Results for crystals of two elements: linear thermal expansion coefficient at 300 K and lattice thermal conductivity at 300 K

For this table we calculated the linear thermal expansion coefficient at 300 K and lattice thermal conductivity at 300 K of 12 crystals of two elements, using PBEsol as implemented in VASP.

| crystal | structure | linear thermal expansion at 300 K (×10⁻⁶/K) | lattice thermal conductivity at 300 K (W/(m K)) |
|---|---|---|---|
| K2Pt | antifluorite | 27.9 | 1.9 |
| AlN | zinc blende | 3.1 | 285.2 |
| BeSe | zinc blende | 6.8 | 111.6 |
| Si3Sn | R3m | 3.8 | 44.1 |
| MgS | P6_3mc | 4.2 | 23.2 |
| LaCl3 | P6_3/m | 17.3 | 2.4 |
| CaSe | rock salt | 14.6 | 15.0 |
| Si2Sn | I4_1/amd | 12.3 | 36.8 |
| FeAs2 | Pnnm | 7.6 | 38.0 |
| SnC | zinc blende | 4.0 | 156.6 |
| Al2S3 | R-3c | 8.3 | 11.2 |
| Si7Sn | P-4m2 | 2.9 | 33.8 |

The highest lattice thermal conductivity at 300 K in this set belongs to AlN (285.2 W/(m K)). The lowest belongs to K2Pt (1.9 W/(m K)). As a rule of thumb for this set, the larger the linear thermal expansion coefficient at 300 K, the lower the lattice thermal conductivity at 300 K, with some exceptions.

One exception is BeSe. Its linear thermal expansion coefficient at 300 K is larger than that of Si7Sn (6.8 ×10⁻⁶/K against 2.9 ×10⁻⁶/K), yet its lattice thermal conductivity at 300 K is higher (111.6 W/(m K) against 33.8 W/(m K)). The same happens with Si2Sn and MgS. Although Si2Sn has a larger linear thermal expansion coefficient at 300 K than MgS (12.3 ×10⁻⁶/K versus 4.2 ×10⁻⁶/K), its lattice thermal conductivity at 300 K of 36.8 W/(m K) is higher than that of MgS, which is 23.2 W/(m K).